### Survey of effective hole mass, band gap and effective electron mass across crystals that contain oxygen

The effective hole mass, band gap and effective electron mass tabulated here were calculated for 8 crystals that contain oxygen. The calculations used LDA and were run in VASP. Each structure had already been relaxed with PBE+D3(BJ), and these calculations were performed on the resulting geometries. The mean atomic mass listed here requires no calculation beyond averaging the atomic masses in the formula.

```
crystal   structure  hole mass (mₑ)  band gap (eV)  mean atomic mass (u)  electron mass (mₑ)
CdSnO2       P2_1/m             0.9          0.436                  65.8               0.412
MgSnO2       P2_1/m             1.1          1.659                  43.8               0.639
ZnSnO2       P2_1/m             1.4          0.874                  54.0               0.391
W3MoS2O6         Cm             0.6          0.814                  67.3               0.731
W3MoS6O2         Cm             0.7          0.756                  72.7               0.886
W3MoO8         Imm2             0.5          0.689                  64.6               0.634
W3MoS4O4         Cm             0.5          0.733                  70.0               0.643
WMoO4         P-6m2             0.5          0.429                  57.3               0.631
```

The band gap ranges from 0.429 eV for WMoO4 up to 1.659 eV for MgSnO2. On balance, a larger band gap goes with a larger effective hole mass in this set. W3MoS2O6 and CdSnO2 illustrate an exception: the band gap of W3MoS2O6 (0.814 eV) is larger than that of CdSnO2 (0.436 eV), but the effective hole mass of W3MoS2O6 (0.6 mₑ) is smaller than that of CdSnO2 (0.9 mₑ). Calculations of this kind do not show whether all of these crystals can be made, and some exist only on paper.